Values of heat capacity at 300 K and elastic constant C12 in a set of crystals of three elements

Below are PBEsol values of heat capacity at 300 K and elastic constant C12 for 6 crystals of three elements, all calculated with VASP.

| crystal | isobaric heat capacity at 300 K (J/(K·mol of atoms)) | C12 (GPa) |
|---|---|---|
| ScInPd2 (Heusler) | 25.04 | 123.33 |
| CaRh2Si2 (I4/mmm) | 22.56 | 107.57 |
| Al3CoCu (P3m1) | 22.52 | 81.82 |
| RbYO2 (R-3m) | 22.15 | 54.24 |
| Al2AsP (R3m) | 21.44 | 51.21 |
| LiZnN (half-Heusler) | 19.41 | 43.54 |

In this set, elastic constant C12 and heat capacity at 300 K rank the crystals identically. The heat capacity at 300 K is highest for ScInPd2, at 25.04 J/(K·mol of atoms), and lowest for LiZnN, at 19.41 J/(K·mol of atoms).